The following table gives the calculated formation energy, density, band gap and volume per atom of 17 crystals of four elements. The calculations were carried out with RPBE in SIESTA.

| crystal | formation energy (eV/atom) | density (g/cm³) | band gap (eV) | volume per atom (Å³) |
|---|---|---|---|---|
| RbLaHf2O6 (P4/mmm) | -3.25 | 7.7 | 3.3 | 14.559 |
| KYHf2O6 (Amm2) | -3.12 | 6.7 | 4.0 | 14.431 |
| Sc2TaNbO8 (P2) | -3.05 | 5.6 | 3.5 | 12.155 |
| K2TaNbO6 (P4/mmm) | -2.59 | 5.6 | 1.4 | 13.284 |
| TaNbAg2O6 (R3) | -1.87 | 7.5 | 2.2 | 12.960 |
| TiCdSO2 (P4/mmm) | -1.75 | 4.9 | 0.0 | 15.311 |
| Cs2CdHgCl6 (Fm-3m) | -1.63 | 4.2 | 0.9 | 31.651 |
| MgZn3Cd2O6 (Cm) | -1.45 | 5.3 | 0.8 | 14.261 |
| HfTiWN3 (P3m1) | -1.12 | 11.7 | 0.0 | 10.735 |
| Ti2VMo2N5 (I4mm) | -1.00 | 6.9 | 0.0 | 9.893 |
| Mg2AlIn3S8 (R-3m) | -0.88 | 3.5 | 1.7 | 23.002 |
| ZrTiSiGe (Pm) | -0.70 | 5.7 | 0.0 | 17.517 |
| MgHgTeSe (R3m) | -0.66 | 5.3 | 0.2 | 33.857 |
| CdHgTeSe (R3m) | -0.42 | 6.2 | 0.0 | 35.000 |
| AlGaInP3 (P3m1) | -0.41 | 3.6 | 1.0 | 23.395 |
| Pb2BiPS6 (C2/m) | -0.19 | 5.7 | 0.0 | 24.652 |
| Zn4GaHgOs2 (R-3m) | 0.31 | 12.3 | 0.0 | 15.371 |

The 7 crystals that contain oxygen have a mean band gap of 2.2 eV, while the mean for the remaining crystals is 0.4 eV. As a rule, though not without exceptions, the crystals with the larger band gaps are those with the lower formation energies. The tendency does not hold for AlGaInP3 and TiCdSO2. Here AlGaInP3 has the larger band gap (1.0 eV, against 0.0 eV for TiCdSO2), but its formation energy, -0.41 eV/atom, is higher than the -1.75 eV/atom found for TiCdSO2. Another deviation is observed for MgHgTeSe and HfTiWN3. Of the two, the larger band gap belongs to MgHgTeSe, at 0.2 eV against 0.0 eV, whereas the formation energy of MgHgTeSe is higher, at -0.66 eV/atom against -1.12 eV/atom.